The following table gives formation energy and volume per atom for 15 crystals that contain mercury, as calculated by the unnamed code at the r2SCAN level.

```
crystal                formation energy (eV/atom)  volume per atom (Å³)
Hg2GeSnAs4 (I-4)                            -0.03                 26.94
Hg3SnTe2S2 (P4/mmm)                         -0.11                 25.76
Hg3PbTe4 (P-43m)                            -0.18                 38.64
ZnHg2Te3 (I2_12_12_1)                       -0.21                 29.65
GaHgSbTe (R3m)                              -0.21                 31.92
Hg5Se4S (R3m)                               -0.24                 28.84
HgSn5Se6 (C2/m)                             -0.36                 26.60
CdHgTeS (R3m)                               -0.38                 30.45
InAgHg2Se4 (Cm)                             -0.38                 28.89
Zn2Hg2TeS3 (P3m1)                           -0.46                 24.74
MgHg2Te3 (P3m1)                             -0.48                 34.91
Zn2HgSe3 (I2_12_12_1)                       -0.49                 22.36
Li2HgPbTe4 (I-42m)                          -0.52                 33.77
ZnHgS2 (P3m1)                               -0.57                 22.61
ZnCd2HgSe4 (Cm)                             -0.64                 27.39
```

Formation energy and volume per atom show no clear relation in this table. Formation energy ranges from -0.64 eV/atom for ZnCd2HgSe4 to -0.03 eV/atom for Hg2GeSnAs4.